# Computed band gaps of crystals of two elements

For 8 crystals of two elements we calculated the band gaps with PBE0@PBE in GPAW, and the table collects the results. We took the structures as relaxed with LDA and did not relax them again. Keep in mind that the mean atomic mass comes from the formula, not from the calculations.

\begin{tabular}{lrrr}
\hline
crystal & structure & mean atomic mass (u) & band gap (eV) \\
\hline
Sn3N4 & P31c & 59 & 2.284 \\
HfS2 & Pca2\_1 & 81 & 2.589 \\
Ge3N4 & P31c & 39 & 4.672 \\
Ta2O5 & Pmmn & 63 & 4.680 \\
ZrO2 & fluorite & 41 & 6.166 \\
Si3N4 & P31c & 20 & 6.871 \\
Al2O3 & R-3c & 20 & 8.994 \\
CaF2 & fluorite & 26 & 10.643 \\
\hline
\end{tabular}

The mean atomic mass and the band gap mostly pull in opposite directions here. Where the mean atomic mass is higher, the band gap is usually smaller. One pair that breaks the pattern is CaF2 and Si3N4. The mean atomic mass of CaF2 is 26 u and that of Si3N4 is 20 u, yet the band gap of CaF2, 10.643 eV, is larger than the 6.871 eV of Si3N4. The band gap decreases steadily in Si3N4 6.871 eV, Ge3N4 4.672 eV, Sn3N4 2.284 eV, where one element steps down its group in the periodic table. The band gap spans from 2.284 eV for Sn3N4 up to 10.643 eV for CaF2.